Below you'll find densities of states near the Fermi level for 17 crystals that contain silicon. These are calculated values. I used SIESTA 5.4.2 with AM05. The structures were relaxed first, with PBE. These calculations used them as they were. The mean atomic mass follows from the formula alone. The calculations don't give it.

| crystal | mean atomic mass (u) | DOS within 0.2 eV of the Fermi level (states/eV per atom) |
|---|---|---|
| PtSi (Pnma) | 111.6 | 0.24 |
| TiSi2 (Fddd) | 34.7 | 0.37 |
| WSi2 (I4/mmm) | 80.0 | 0.09 |
| NbNiSi (P4_2/mmc) | 59.9 | 1.04 |
| ZrSi4N5 (R-3m) | 27.4 | 0.24 |
| NiPtSi2 (Pmn2_1) | 77.5 | 0.29 |
| TiTaSi4 (Amm2) | 56.9 | 0.45 |
| MoSi2 (I4/mmm) | 50.7 | 0.09 |
| NiPdSi2 (Pmc2_1) | 55.3 | 0.26 |
| La4InSi4Sn (P4/m) | 90.2 | 0.43 |
| Pt2SiGe (Pmn2_1) | 122.7 | 0.24 |
| Ni3PdSi2Ge2 (Pm) | 60.5 | 0.30 |
| Ni6Si2B (P-62m) | 46.6 | 0.45 |
| Pd3Ru3Si2Ge (P-6) | 83.5 | 1.00 |
| Si3GeC6 (Cm) | 22.9 | 0.16 |
| TaSi3C4 (Cm) | 39.2 | 0.22 |
| NbReSi (P-62m) | 102.4 | 0.71 |

For Ni3PdSi2Ge2 the mean atomic mass is 60.5 u, for NbNiSi it is 59.9 u, so nearly the same. The density of states near the Fermi level is 0.30 states/eV per atom for Ni3PdSi2Ge2 but 1.04 states/eV per atom for NbNiSi. In this set, density of states near the Fermi level and mean atomic mass look unrelated.